Quantum ESPRESSO was used to compute the formation energy and volume per atom of 12 crystals that contain oxygen with revPBE+D3(BJ). The table collects the results.

```
crystal         structure  formation energy (eV/atom)  volume per atom (Å³)
KBiO2                P4mm                     −1.2083                17.263
AlAuO2               R-3m                     −1.5684                10.864
SiO2               P3_121                     −2.7064                12.274
CdO             rock salt                     −1.0183                13.284
SiO2             I4_1/amd                     −2.5742                 8.526
LaTlO3   cubic perovskite                     −1.5220                15.742
Ca4S3O              Pm-3m                     −2.4205                20.358
SiO2               rutile                     −2.6566                 7.779
LiBiO2               P4mm                     −1.4629                13.500
Ca4SO3              Pm-3m                     −2.6840                16.157
SrO             rock salt                     −2.8421                17.098
LiAgO        half-Heusler                     −0.6355                12.468
```

Knowing the volume per atom of a crystal in this table tells you little about its formation energy. Compare SiO2 (P3_121) and LiAgO. Their volume per atom barely differs: 12.274 Å³ against 12.468 Å³. Their formation energy does: −2.7064 eV/atom against −0.6355 eV/atom. The formation energy ranges from −2.8421 eV/atom for SrO up to −0.6355 eV/atom for LiAgO.